Single layers that contain sulfur and their energy above the bulk, density of states near the Fermi level and band gap

Below, 12 single layers that contain sulfur are listed together with their energy above the bulk, density of states near the Fermi level and band gap. All values were computed in GPAW with PBE+D3(BJ).

```
crystal      energy above the bulk (J/m²)  DOS within 0.2 eV of the Fermi level (states/eV per atom)  band gap (eV)
Hf2Te2SeS                           0.437                                                        0.2           0.00
ReW2S6                              0.605                                                        0.5           0.00
Hf2TaSeS5                           0.452                                                        0.3           0.00
HfW2MoSe4S4                         0.568                                                        0.4           0.00
TiVS4                               0.586                                                        0.6           0.00
Hf3Te2Se3S                          0.428                                                        0.2           0.00
HfMoS4                              0.509                                                        0.5           0.00
LiTa2S4                             0.620                                                        0.4           0.00
ReW3Se2S6                           0.605                                                        0.4           0.00
ZrHfTaS6                            0.460                                                        0.3           0.00
Nb2CS2                              0.592                                                        0.3           0.00
Zr2Sn2Se7S                          0.387                                                        0.2           0.00
```

A higher density of states near the Fermi level is, for most entries, accompanied by a higher energy above the bulk. One exception concerns TiVS4 and LiTa2S4. The density of states near the Fermi level is higher for TiVS4 (0.6 states/eV per atom) than for LiTa2S4 (0.4 states/eV per atom), whereas the energy above the bulk is lower for TiVS4 (0.586 J/m²) than for LiTa2S4 (0.620 J/m²). The energy above the bulk ranges from 0.387 J/m² for Zr2Sn2Se7S to 0.620 J/m² for LiTa2S4. The mean energy above the bulk is 0.593 J/m² for the 3 crystals that contain tungsten and 0.497 J/m² for all other crystals in the table.